**Calculated mean nearest-neighbour distance and formation energy for crystals that contain yttrium**

This table covers 10 crystals that contain yttrium. Its columns give the mean nearest-neighbour distance and formation energy. The numbers come from PBEsol calculations run in GPAW.

| crystal | structure | mean nearest-neighbour distance (Å) | formation energy (eV/atom) |
|---|---|---|---|
| Y4GaSb | R-3m | 2.9613 | -0.50 |
| YTaO4 | P2/c | 1.9768 | -3.34 |
| YSc2InN4 | P2/m | 2.2704 | -1.42 |
| YNiPt4 | Cmmm | 2.6212 | -0.65 |
| LiYAgP2 | Pmmm | 2.5021 | -0.75 |
| YAl2N3 | Cmc2_1 | 1.9501 | -1.48 |
| YSc3In2P3N3 | C2/m | 2.1968 | -0.86 |
| YScAl2N4 | P1 | 2.0764 | -1.46 |
| YHg | rock salt | 3.0284 | -0.33 |
| YAlO3 | P6_3/mmc | 1.9352 | -3.32 |

There is a tendency in the table. Crystals with a larger mean nearest-neighbour distance generally show a higher formation energy. It holds for most crystals, but not necessarily for all. Take YTaO4 and YAl2N3 as a counterexample. Their mean nearest-neighbour distance values are 1.9768 Å and 1.9501 Å. Their formation energy values are -3.34 eV/atom and -1.48 eV/atom. So YTaO4 has the larger mean nearest-neighbour distance, but its formation energy is lower.